Table of Fermi velocity and density of states near the Fermi level, crystals with the rock-salt structure

This table holds calculated Fermi velocity and density of states near the Fermi level for 14 crystals with the rock-salt structure. The method was r2SCAN+rVV10, and the program was VASP. The crystal structures were relaxed beforehand with PBEsol. The mean atomic mass was not computed in these runs. It is set by the composition.

| crystal | mean Fermi velocity (×10⁵ m/s) | mean atomic mass (u) | DOS within 0.2 eV of the Fermi level (states/eV per atom) |
|---|---|---|---|
| PrAs | 0.3 | 108 | 4.486 |
| CoO | 0.9 | 37 | 1.764 |
| SmS | 1.6 | 91 | 1.050 |
| MoN | 6.3 | 55 | 0.800 |
| FeO | 3.4 | 36 | 0.601 |
| LaS | 7.6 | 85 | 0.523 |
| ScS | 7.8 | 39 | 0.489 |
| NbN | 8.7 | 53 | 0.459 |
| ZnTe | 6.5 | 96 | 0.421 |
| TaN | 10.0 | 97 | 0.395 |
| TiN | 7.5 | 31 | 0.393 |
| LuS | 9.9 | 104 | 0.390 |
| CdTe | 5.5 | 120 | 0.331 |
| TaC | 10.1 | 96 | 0.297 |

The Fermi velocity spans from 0.3 ×10⁵ m/s for PrAs to 10.1 ×10⁵ m/s for TaC. In most cases, where the Fermi velocity is higher, the density of states near the Fermi level is lower. ScS goes against this. Its Fermi velocity is higher than that of CdTe (7.8 ×10⁵ m/s against 5.5 ×10⁵ m/s). Yet its density of states near the Fermi level is higher (0.489 states/eV per atom against 0.331 states/eV per atom).